# Selected crystals that contain tellurium and their calculated density, mean nearest-neighbour distance and band gap

For 10 crystals that contain tellurium, the density, mean nearest-neighbour distance and band gap given here were obtained from calculations with PBE, performed in VASP. The column for mean atomic mass is derived from the composition of each crystal rather than from the calculations.

```
crystal      structure  density (g/cm³)  mean nearest-neighbour distance (Å)  mean atomic mass (u)  band gap (eV)
Zr6VTe2          P-62m              7.2                                 2.85                  94.8           0.00
MnCoTeSe          P3m1              7.1                                 2.60                  80.1           0.00
Ga2Tl2Te3Se       Cmcm              6.7                                 2.79                 126.2           0.58
BeCd2HgTe4          Pm              6.0                                 2.66                 118.1           0.56
Pb5Te2S3         I-4m2              5.6                                 2.96                 138.7           0.62
CaCuTeO           Cmcm              5.5                                 2.29                  61.8           0.00
Cd6TeSe3S2          Cm              5.5                                 2.65                  91.9           0.00
MnZn5Te6          P3m1              5.3                                 2.69                  95.6           0.33
Cd8Te3SeS4        P3m1              5.1                                 2.63                  93.1           0.17
Sn2TeS3           Imm2              4.7                                 2.66                  76.9           0.00
```

For Zr6VTe2 the mean atomic mass is 94.8 u and for MnZn5Te6 it is 95.6 u, almost the same value, while the band gap amounts to 0.00 eV for the former and 0.33 eV for the latter. The mean atomic mass and the band gap vary largely in the same direction: a higher mean atomic mass usually coincides with a larger band gap. A counterexample is provided by Zr6VTe2 and Cd8Te3SeS4. With a mean atomic mass of 94.8 u, Zr6VTe2 exceeds the 93.1 u of Cd8Te3SeS4 in this respect, yet its band gap is smaller: 0.00 eV, as opposed to 0.17 eV for Cd8Te3SeS4. Band gaps calculated with PBE are generally smaller than measured values. Computations of this nature leave open whether every one of these crystals can be produced, and a number of them remain theoretical.